Crystals of three elements: band gaps

We consider here 6 crystals of three elements, whose band gaps were computed with B3LYP in VASP and are listed in the table that follows. Before these calculations, the structures were relaxed using PBEsol. It should be borne in mind that the mean atomic mass follows from the formula rather than from the calculations.

| crystal | band gap (eV) | mean atomic mass (u) |
|---|---|---|
| LuH3O3 (P6_3) | 6.117 | 32 |
| Ga3P2N (P3m1) | 0.471 | 48 |
| BaZrO3 (cubic perovskite) | 5.103 | 55 |
| CsCdCl3 (R-3m) | 4.768 | 70 |
| LaLuO3 (P3m1) | 6.141 | 72 |
| CdPb3Te4 (R-3m) | 1.027 | 156 |

Within this table, the band gap and the mean atomic mass show no clear relation to one another. For the other crystals the mean band gap is 2.089 eV, while for the 3 that contain oxygen it is 5.787 eV.